What follows is a table of 7 point defects in crystals that contain sulfur. The density of states near the Fermi level, change in volume per atom and distance to the site's neighbours in it were calculated at the PBEsol level with the unnamed plane-wave code.

```
crystal    crystal structure                      defect  DOS within 0.4 eV of the Fermi level (states/eV per atom)  change in volume (%)  mean distance to neighbours (Å)
Cu3AsS4               Pmn2_1  Pb-doped, cell of 32 atoms                                                        0.2                 4.799                           2.7932
Nb3S4                 P6_3/m  Te-doped, cell of 28 atoms                                                        0.4                 3.753                           2.7449
TiS                  WC type  Zr-doped, cell of 36 atoms                                                        0.3                 1.318                           2.5175
ReMoTe2S2               Imm2  As-doped, cell of 24 atoms                                                        0.4                 0.150                           2.4844
NiS                      R3m                    6.67% Cu                                                        0.5                 0.898                           2.3927
In2FeS4               spinel   P-doped, cell of 28 atoms                                                        0.4                 0.263                           2.2596
Ni3S4                  Fd-3m  Cu-doped, cell of 28 atoms                                                        0.6                 1.083                           2.2206
```

The largest distance to the site's neighbours in the table belongs to Pb-doped Cu3AsS4 (2.7932 Å). The smallest belongs to Cu-doped Ni3S4 (2.2206 Å). On the whole, density of states near the Fermi level and distance to the site's neighbours move in opposite directions here. Where the density of states near the Fermi level is higher, the distance to the site's neighbours is usually smaller. Compare Te-doped Nb3S4 with Zr-doped TiS. Although Te-doped Nb3S4 has the higher density of states near the Fermi level, 0.4 states/eV per atom against 0.3 states/eV per atom, its distance to the site's neighbours of 2.7449 Å is larger than that of Zr-doped TiS, 2.5175 Å.